Effective hole mass, bulk modulus and volume per atom in crystals that contain carbon

The following table contains calculated effective hole mass, bulk modulus and volume per atom for 14 crystals that contain carbon. The calculations used PBEsol as implemented in VASP.

| crystal | hole mass (mₑ) | bulk modulus (GPa) | volume per atom (Å³) |
|---|---|---|---|
| Al2TeC (I-42d) | 0.41 | 94.2 | 18.520 |
| CdCN2 (I-42d) | 1.72 | 51.3 | 16.750 |
| VAlC2 (P6_3mc) | 1.29 | 164.2 | 11.522 |
| CaCO3 (R-3c) | 2.46 | 81.2 | 12.198 |
| GeC (zinc blende) | 0.34 | 186.0 | 11.883 |
| BaCaC2O6 (R-3m) | 2.14 | 65.4 | 13.870 |
| Si3SnC2 (P321) | 0.30 | 137.0 | 14.483 |
| TiSi3C4 (P-43m) | 1.04 | 204.2 | 10.984 |
| Si4SnC5 (I-4) | 0.48 | 202.0 | 11.269 |
| SrCaC2O6 (R-3) | 2.51 | 74.2 | 13.174 |
| ZnCS3 (R-3c) | 0.74 | 66.0 | 16.713 |
| BaZnC2O6 (R-3m) | 1.72 | 84.8 | 12.120 |
| Si6SnC5 (P31m) | 0.60 | 157.0 | 12.546 |
| GeCS4 (I-4) | 0.46 | 35.1 | 19.042 |

The highest and lowest values of the bulk modulus are those of TiSi3C4 (204.2 GPa) and GeCS4 (35.1 GPa). The table shows a tendency for the bulk modulus and the volume per atom to vary in opposite directions. Al2TeC and BaCaC2O6 are one exception. Al2TeC has the higher bulk modulus of the two, 94.2 GPa compared with 65.4 GPa, while its volume per atom, 18.520 Å³, is larger than that of BaCaC2O6, 13.870 Å³. Among the crystals, the 4 that contain silicon average 175.1 GPa in bulk modulus, against 90.2 GPa for the remainder.